**Calculated density, elastic constant C44 and shear modulus of crystals of two elements**

Table 1 lists the density, elastic constant C44 and shear modulus of 10 crystals of two elements. I calculated all values with CHGNet 0.3.0 in the chgnet package.

```
crystal             density (g/cm³)  C44 (GPa)  shear modulus (GPa)
SnO2 (rutile)                  6.62       54.1                   55
Lu2O3 (R-3)                    9.15       52.3                   64
ZnCu (CsCl type)               8.27       30.6                   15
ScP (rock salt)                3.32       29.5                   24
HfCo (CsCl type)              12.49       15.9                   17
LaPb3 (Cu3Au type)            10.22       15.2                   11
ZnAg (CsCl type)               8.91        8.8                    4
MgTe (zinc blende)             3.66        6.9                    5
HgS (rock salt)                8.88        6.8                    5
GeTe (rock salt)               6.12        3.8                    5
```

The density ranges from 3.32 g/cm³ for ScP to 12.49 g/cm³ for HfCo. Across this set, the elastic constant C44 does not follow the density in any clear way.